Calculations with vdW-DF-cx, carried out in SIESTA, give the effective hole mass, effective electron mass and mean nearest-neighbour distance of the 12 crystals that contain selenium listed below.

| crystal | hole mass (mₑ) | electron mass (mₑ) | mean nearest-neighbour distance (Å) |
|---|---|---|---|
| Se2C (Pnma) | 1.32 | 1.54 | 1.733 |
| WSeS (P-6m2) | 0.73 | 0.44 | 2.488 |
| LiAlSe2 (R3m) | 0.69 | 0.18 | 2.381 |
| Na10In2Se7S (Pm) | 0.54 | 0.24 | 2.748 |
| Mg3Zn2CdSe6 (P3m1) | 0.48 | 0.14 | 2.526 |
| Cs2Y2Hg2Se5S (Amm2) | 0.47 | 0.25 | 2.819 |
| Mg3Zn4Se4S3 (Imm2) | 0.44 | 0.16 | 2.455 |
| ZnCdSeS (R3m) | 0.26 | 0.11 | 2.426 |
| Cd6TeSe2S3 (P31m) | 0.23 | 0.08 | 2.592 |
| Zn3Cd3Te2Se2S2 (Pc) | 0.21 | 0.09 | 2.478 |
| Zn4TeSe3 (P-43m) | 0.21 | 0.09 | 2.510 |
| Ga3InSe3S (P3m1) | 0.19 | 0.11 | 2.502 |

No clear relation between mean nearest-neighbour distance and effective hole mass appears in this table. Close in mean nearest-neighbour distance (2.488 Å and 2.478 Å), the crystals WSeS and Zn3Cd3Te2Se2S2 are far apart in effective hole mass, at 0.73 mₑ and 0.21 mₑ. Cs2Y2Hg2Se5S has the largest mean nearest-neighbour distance in the table, 2.819 Å, and Se2C the smallest mean nearest-neighbour distance, 1.733 Å.

These calculations leave open whether each crystal can be made. Several may exist only on paper.